Calculations with PBEsol in VASP 6.6.1 gave effective hole mass and band gap for 6 crystals of space group I-4m2, as tabulated below. Before the calculations, each structure was relaxed with PBE.

| crystal | hole mass (mₑ) | band gap (eV) |
|---|---|---|
| AlGa4As5 | 0.1 | 0.391 |
| Al5BiSb4 | 0.1 | 0.828 |
| Zn3Te2S | 0.2 | 0.890 |
| AlGa4P5 | 0.2 | 1.498 |
| Zn5TeS4 | 0.5 | 0.835 |
| HfSi2SnO8 | 2.3 | 2.531 |

Effective hole mass and band gap tend to rise together: where effective hole mass is larger, band gap is usually larger. Zn5TeS4 and AlGa4P5 run against this tendency. Zn5TeS4 has the larger effective hole mass, 0.5 mₑ against 0.2 mₑ, yet its band gap is smaller: 0.835 eV against 1.498 eV.